Minimum direct gap and density of crystals of space group Cm

Here we look at 13 crystals of space group Cm. For each one, the minimum direct gap and density were computed with PBEsol, using Quantum ESPRESSO, and the results are collected in the table.

\begin{tabular}{lrr}
\hline
crystal & minimum direct gap (eV) & density (g/cm³) \\
\hline
Sc2Sn2Te4Se & 0.69 & 5.74 \\
Mg6TeSe2S3 & 1.96 & 2.89 \\
CdH2O2 & 1.61 & 4.95 \\
Hg3PbTe4 & 0.65 & 7.98 \\
AlGaB2N4 & 3.91 & 4.37 \\
MgZn2CdSe4 & 1.21 & 4.92 \\
AlGaIn4P6 & 0.95 & 4.36 \\
Al3GaSb4 & 0.77 & 4.57 \\
B6AsN5 & 0.97 & 4.12 \\
MgNbVO6 & 2.56 & 4.21 \\
YScB4N6 & 2.15 & 4.45 \\
Zn2CdHgTe4 & 0.35 & 6.37 \\
Cd4HgTe5 & 0.30 & 6.21 \\
\hline
\end{tabular}

For density, the table runs from 2.89 g/cm³ for Mg6TeSe2S3 up to 7.98 g/cm³ for Hg3PbTe4. Sort the rows by density and the minimum direct gap mostly drops as you go, so a higher density usually means a smaller minimum direct gap.

The trend breaks for YScB4N6 and B6AsN5: YScB4N6 has a higher density (4.45 g/cm³, against 4.12 g/cm³ for B6AsN5), but the minimum direct gap of YScB4N6 is larger, at 2.15 eV against 0.97 eV. The same kind of deviation appears for CdH2O2 and AlGaIn4P6. Although CdH2O2 has the higher density of the two (4.95 g/cm³ versus 4.36 g/cm³), its minimum direct gap is larger: 1.61 eV for CdH2O2 and 0.95 eV for AlGaIn4P6. The 3 crystals that contain mercury have a mean density of 6.85 g/cm³. For the others the mean is 4.46 g/cm³.